### Data for point defects in crystals that contain fluorine: gap between filled and empty levels and maximum atomic spin moment

Below are 16 point defects in crystals that contain fluorine with their gap between filled and empty levels and maximum atomic spin moment. All values are calculated, with PBEsol in GPAW.

```
crystal,crystal structure,defect,gap between filled and empty levels (eV),max. spin moment of an atom (μB)
Ba2HF3,R3m,"O-doped, cell of 24 atoms",0.0,0.26
RbF,rock salt,"Rb vacancy, cell of 31 atoms",0.0,0.07
CsKH2F4,I422,"Cs vacancy, +1.6% biaxial strain in the (001) plane, cell of 31 atoms",0.0,0.06
PbF2,R-3m,"25% Bi, −3% biaxial strain in the (111) plane",0.0,0.28
KLuF4,R-3m,"K-on-Lu antisite, cell of 24 atoms",0.0,0.22
CdPtF6,R-3,"Cd vacancy, cell of 31 atoms",0.0,0.31
BaAlBO3F2,P-62c,"K-doped, cell of 48 atoms",0.0,0.04
ScHF2,P4/mmm,6.25% O,0.1,0.23
K2PtF6,P-3m1,5.56% O,0.3,0.38
NaAgF2,Pm,8.33% O,0.3,0.37
CsCaF3,cubic perovskite,"Bi-doped, cell of 35 atoms",0.4,0.28
SrClF,P4/nmm,"S-doped, cell of 24 atoms",0.4,0.42
K2AlF5,P4/mmm,"Hg-doped, cell of 32 atoms",0.6,0.31
Mg3NiF8,P2/m,"F vacancy (site 3 of 4), cell of 23 atoms",0.7,1.42
NiF2,rutile,"O interstitial, cell of 25 atoms",1.0,1.63
NaF,rock salt,"F interstitial, cell of 33 atoms",1.4,0.36
```

Where the maximum atomic spin moment is larger, the gap between filled and empty levels tends to be larger too. One deviation concerns the Cd vacancy in CdPtF6 and ScHF2 with 6.25% O: with 0.31 μB against 0.23 μB, the Cd vacancy in CdPtF6 has the larger maximum atomic spin moment, yet its gap between filled and empty levels, 0.0 eV, is smaller than the 0.1 eV of ScHF2 with 6.25% O.

The tendency likewise fails for K2PtF6 with 5.56% O and Hg-doped K2AlF5. With 0.38 μB, K2PtF6 with 5.56% O has the larger maximum atomic spin moment of the two (Hg-doped K2AlF5: 0.31 μB), and still its gap between filled and empty levels of 0.3 eV is smaller than the 0.6 eV of Hg-doped K2AlF5. The maximum atomic spin moment of the O interstitial in NiF2, 1.63 μB, is the largest in the table, and that of K-doped BaAlBO3F2, 0.04 μB, is the smallest.